Calculations with PBEsol, run in GPAW, provide the work function and in-plane Young's modulus of the 11 sheets that contain tellurium below.

| crystal | work function (eV) | in-plane Young's modulus (N/m) |
|---|---|---|
| Ta2SiTe2 | 4.5 | 121 |
| TaMoTe4 | 5.0 | 60 |
| MnTe | 4.2 | 31 |
| ZrTeSe | 5.0 | 47 |
| ZrTe2 | 4.9 | 40 |
| InSbTe3 | 5.1 | 51 |
| HfTe2 | 4.8 | 45 |
| In2GeTe4 | 5.1 | 84 |
| MoTeS | 4.4 | 109 |
| ReTeSe | 4.1 | 119 |
| Sc2GeTe4 | 4.9 | 88 |

The work function and the in-plane Young's modulus show no clear relation in this table.